## Minimum optical phonon frequency and volume per atom of crystals that contain nitrogen

Below you will find 15 crystals that contain nitrogen with their minimum optical phonon frequency and volume per atom, all of them computed with SevenNet-l3i5 in SevenNet.

| crystal | min. optical phonon at Γ (cm⁻¹) | volume per atom (Å³) |
|---|---|---|
| GaCu2IN2 (I-4m2) | 74 | 14.1 |
| TiSnN2 (R-3m) | -229 | 12.6 |
| Sc3In2N5 (I4/mmm) | 104 | 12.1 |
| RuWN (R3m) | -155 | 11.9 |
| YGa2BN4 (Pm) | -431 | 11.9 |
| ZrHfTiN3 (Imm2) | 129 | 11.3 |
| GaInBN3 (P3m1) | -255 | 11.2 |
| Sc6AlN7 (C2/m) | -134 | 11.1 |
| AlFeN2O8 (C2) | 103 | 10.9 |
| HfNbMo2N4 (P3m1) | -133 | 10.7 |
| Nb4VN5 (I4/m) | -68 | 10.6 |
| TaW2N3 (P-6m2) | 69 | 10.4 |
| Ti2CN (R-3m) | 196 | 9.9 |
| CrWMoN3 (R32) | -98 | 9.7 |
| HfV3N4 (P4/mmm) | -202 | 9.6 |

Of all the crystals here, GaCu2IN2 has the largest volume per atom (14.1 Å³), while HfV3N4 has the smallest (9.6 Å³). Knowing the minimum optical phonon frequency of one of these crystals doesn't tell you much about its volume per atom. On average, the volume per atom is 12.4 Å³ for the 3 crystals that contain gallium and 10.9 Å³ for the remaining ones. In the phonon table, a negative frequency stands for an imaginary one. It means the structure is not stable in this form. These results don't settle whether the crystals can be made. Some of them exist only on paper.